### Calculated mean nearest-neighbour distance, maximum zone-centre phonon frequency without LO shift and minimum optical phonon frequency of crystals that contain gold

My calculations with vdW-DF-cx in SIESTA 5.4.2 gave the mean nearest-neighbour distance, maximum zone-centre phonon frequency without LO shift and minimum optical phonon frequency of the 9 crystals that contain gold shown in the table.

| crystal | structure | mean nearest-neighbour distance (Å) | max. phonon at Γ, no LO shift (cm⁻¹) | min. optical phonon at Γ (cm⁻¹) |
|---|---|---|---|---|
| LaAuO3 | cubic perovskite | 2.24 | 694.43 | -135.8 |
| LaAu3 | Fm-3m | 3.04 | 146.28 | 82.9 |
| CoAuSn8 | C222 | 2.72 | 189.94 | 48.0 |
| Au5Sn | R32 | 2.91 | 157.26 | 53.7 |
| LiMgAuSn | F-43m | 2.89 | 310.10 | 103.8 |
| InAuSe2 | R3m | 2.80 | 161.99 | 37.1 |
| CaAuAs | P6_3/mmc | 2.79 | 227.30 | -49.9 |
| NaAu2 | cubic Laves | 2.95 | 223.83 | 49.7 |
| AgAuPd2 | C2/m | 2.81 | 207.74 | 83.6 |

When I compared the mean nearest-neighbour distance with the minimum optical phonon frequency, a larger mean nearest-neighbour distance was most of the time linked to a higher minimum optical phonon frequency. I noticed at least one case that does not fit. With 2.95 Å, the mean nearest-neighbour distance of NaAu2 is larger than the 2.81 Å of AgAuPd2, but the minimum optical phonon frequency of NaAu2 is lower, at 49.7 cm⁻¹ against 83.6 cm⁻¹. Some frequencies in the table are negative. These are imaginary frequencies, and they show that the structure is not stable as it is.